Below are 16 chlorine-doped crystals with their substitution energy and distance to the site's neighbours, all computed with PBEsol using VASP.

| crystal | crystal structure | defect | substitution energy (eV) | mean distance to neighbours (Å) |
|---|---|---|---|---|
| Ca4Te3Se | Pm-3m | Cl-doped, cell of 32 atoms | 0.189 | 3.25 |
| MoB2 | P6/mmm | Cl-doped, cell of 24 atoms | 4.968 | 2.38 |
| ReO3 | ReO3 type | Cl-doped, cell of 32 atoms | 2.700 | 2.31 |
| CaCu2O3 | Pmmn | Cl-doped, cell of 48 atoms | 2.083 | 2.12 |
| MgCdS2 | R3m | Cl-doped, cell of 28 atoms | 0.971 | 2.70 |
| VCu3Se4 | P-43m | Cl-doped, cell of 32 atoms | 0.581 | 2.42 |
| SnO2 | P4_2/mnm | Cl-doped, −0.8% biaxial strain in the (001) plane, cell of 24 atoms | 3.979 | 2.42 |
| ZnS | zinc blende | Cl-doped, cell of 32 atoms | 1.741 | 2.54 |
| HfB2 | P6/mmm | Cl-doped, cell of 24 atoms | 8.230 | 2.16 |
| Pb3SeS2 | I4/mmm | Cl-doped, cell of 30 atoms | -0.282 | 3.13 |
| PtBiTe | P2_13 | Cl-doped, cell of 24 atoms | 0.424 | 2.81 |
| RuO2 | P4_2/mnm | Cl-doped, cell of 24 atoms | 2.474 | 2.20 |
| Re3MoTe4S4 | R3m | Cl-doped, cell of 24 atoms | 1.355 | 2.39 |
| VAg3Se3S | R3m | Cl-doped, cell of 32 atoms | 0.221 | 2.62 |
| RuS2 | Pa-3 | Cl-doped, cell of 24 atoms | 1.298 | 2.42 |
| ZrHf5N6 | P2/m | Cl-doped, cell of 24 atoms | 5.052 | 2.48 |

The distance to the site's neighbours ranges from 2.12 Å for Cl-doped CaCu2O3 to 3.25 Å for Cl-doped Ca4Te3Se. A larger distance to the site's neighbours generally goes with a lower substitution energy here, though not in every case.

An exception: Cl-doped ZrHf5N6 has a larger distance to the site's neighbours than Cl-doped CaCu2O3 (2.48 Å against 2.12 Å), yet its substitution energy is higher (5.052 eV against 2.083 eV). Cl-doped MoB2 and Cl-doped VCu3Se4 have nearly the same distance to the site's neighbours (2.38 Å and 2.42 Å) but clearly different substitution energies (4.968 eV and 0.581 eV). The 4 crystals that contain selenium have a mean distance to the site's neighbours of 2.85 Å, the others one of 2.41 Å.

The energies refer to neutral defects and to atoms taken from or returned to the pure elements.